**Minimum direct gaps of crystals of three elements**

Here we list minimum direct gaps for 15 crystals of three elements. The calculations used DSH and were run in VASP. Structure relaxation was done with HSE06 prior to the calculations listed here. Note on mean atomic mass: it is derived from the formula alone.

```
crystal  structure  mean atomic mass (u)  minimum direct gap (eV)
BaSiF6        R-3m                    35                     13.9
BaSnF6        R-3m                    46                     11.2
SiGeO4       F-43m                    27                      9.9
HfSiO4       F-43m                    45                      9.4
InPF6          R-3                    32                      8.1
NbTlF8        Amm2                    45                      6.9
TaTlF8        Amm2                    54                      6.8
VTlF8         Amm2                    41                      6.4
SrCaO2       P-3m1                    40                      6.3
SiPbO4       F-43m                    50                      5.9
BaSrO2       P-3m1                    64                      5.6
BiFeO3         R3c                    63                      4.5
AlInP2        P3m1                    51                      2.5
SrPbO2       P-3m1                    82                      2.1
InAlSb2       P3m1                    96                      1.0
```

Among these crystals, the minimum direct gap of BaSiF6 is largest, at 13.9 eV. The minimum direct gap of InAlSb2 is smallest, at 1.0 eV. Crystals with a larger minimum direct gap mostly have a lower mean atomic mass. There are exceptions. The trend does not hold for BaSnF6 and SrCaO2. Minimum direct gap: 11.2 eV for BaSnF6, 6.3 eV for SrCaO2. Mean atomic mass: 46 u for BaSnF6, 40 u for SrCaO2. So BaSnF6 has the larger minimum direct gap, but its mean atomic mass is higher. This also happens for BaSiF6 and SiGeO4. BaSiF6 has a larger minimum direct gap than SiGeO4 (13.9 eV vs. 9.9 eV). Its mean atomic mass is still higher than that of SiGeO4 (35 u vs. 27 u). Going down the group for one element, the minimum direct gap changes direction along the way: VTlF8 6.4 eV, NbTlF8 6.9 eV, TaTlF8 6.8 eV. 3 crystals in the table contain barium. Their mean minimum direct gap is 10.2 eV, against 5.8 eV for the rest.